Using GPAW with r2SCAN, I calculated the minimum direct gaps of 13 crystals that contain antimony, as listed below. The crystal structures had been relaxed with PBE before these calculations. Unlike the other columns, the mean atomic mass came from the formula alone.

| crystal | structure | minimum direct gap (eV) | mean atomic mass (u) |
|---|---|---|---|
| B5SbP4 | Imm2 | 0.708 | 30 |
| Ga4SbAsP2 | P-42m | 0.555 | 67 |
| Li2TaSbO6 | P4/m | 3.086 | 41 |
| Zr4Co4BiSb3 | P-43m | 1.339 | 98 |
| Al2GaSb3 | P3m1 | 0.751 | 81 |
| Al3Sb2As | I-4m2 | 1.295 | 67 |
| NiSbO3 | R3 | 1.670 | 46 |
| LiSbS3 | R3c | 0.718 | 45 |
| OsSb2 | Pnnm | 0.934 | 145 |
| Cd4B3SbO10 | Cm | 3.136 | 42 |
| AlGaSbP | R3m | 0.735 | 62 |
| BSb | wurtzite | 1.442 | 66 |
| Al2SbP | R3m | 0.755 | 52 |

Plotting the minimum direct gap against the mean atomic mass for these crystals gave no clear pattern. The minimum direct gap ranged from 0.555 eV for Ga4SbAsP2 up to 3.136 eV for Cd4B3SbO10. The 3 crystals that contain oxygen had a mean minimum direct gap of 2.631 eV, against 0.923 eV for the rest.